## Volume per atom and density of crystals that contain zirconium: calculated values

For 8 crystals that contain zirconium, the volume per atom and density were calculated with PBE, using VASP 6.6.1, and are listed below. The mean atomic mass follows from the chemical formula and is not a result of the calculations.

| crystal | volume per atom (Å³) | mean atomic mass (u) | density (g/cm³) |
|---|---|---|---|
| Zr2PbO (P4/nmm) | 19.21 | 101.41 | 8.8 |
| ZrIn2Te2 (P-6m2) | 51.77 | 115.21 | 3.7 |
| Zr2SeS2 (I4/mmm) | 21.21 | 65.11 | 5.1 |
| CaZr (P2_13) | 28.86 | 65.65 | 3.8 |
| Zr2Cl (Pn-3m) | 26.98 | 72.63 | 4.5 |
| Zr3MoS (P4mm) | 20.29 | 80.34 | 6.6 |
| Zr3C2 (P-62m) | 25.05 | 59.54 | 3.9 |
| ZrTi3N4 (P-6m2) | 10.25 | 36.36 | 5.9 |

In the table, the density of Zr2PbO (8.8 g/cm³) is the highest, and that of ZrIn2Te2 (3.7 g/cm³) the lowest. Across the table, the volume per atom mostly decreases as the density increases.

Zr2PbO and ZrTi3N4 depart from this tendency. The density of Zr2PbO is higher (8.8 g/cm³ against 5.9 g/cm³), but its volume per atom is larger (19.21 Å³ against 10.25 Å³). Zr2PbO is denser than ZrTi3N4 because its atoms are heavier on average (101.41 u against 36.36 u). Its larger volume per atom does not offset this.